Table of maximum zone-centre phonon frequency without LO shift, shear modulus and transverse speed of sound for crystals of three elements

For 9 crystals of three elements, the table gives the maximum zone-centre phonon frequency without LO shift, shear modulus and transverse speed of sound as calculated with PBE in GPAW. The mean atomic mass is not a calculated result but follows from the formula.

| crystal | structure | mean atomic mass (u) | max. phonon at Γ, no LO shift (cm⁻¹) | shear modulus (GPa) | transverse speed of sound (km/s) |
|---|---|---|---|---|---|
| YSc2N3 | Immm | 37 | 537.52 | 138.68 | 5.308 |
| Sc3GaSi | Pm-3m | 47 | 470.13 | 39.37 | 3.533 |
| LiAl5S8 | F-43m | 28 | 458.67 | 37.72 | 3.821 |
| NaYF4 | R-3m | 31 | 438.97 | 28.59 | 2.805 |
| Al2AsP | R3m | 40 | 410.67 | 43.11 | 3.798 |
| CdHgS2 | P-4m2 | 94 | 263.75 | 16.60 | 1.675 |
| CuAgCl2 | P4/mmm | 61 | 204.54 | 6.01 | 1.088 |
| Zn2TeSe | P-4m2 | 84 | 182.80 | 24.69 | 2.154 |
| NaAgTe | P4/nmm | 86 | 135.70 | 11.31 | 1.439 |

In most cases, a crystal with a higher shear modulus also has a higher transverse speed of sound. Compare Sc3GaSi and LiAl5S8: the shear modulus of Sc3GaSi is higher (39.37 GPa against 37.72 GPa), but its transverse speed of sound is lower (3.533 km/s against 3.821 km/s). YSc2N3 has the highest transverse speed of sound in the table, 5.308 km/s, and CuAgCl2 the lowest transverse speed of sound, 1.088 km/s.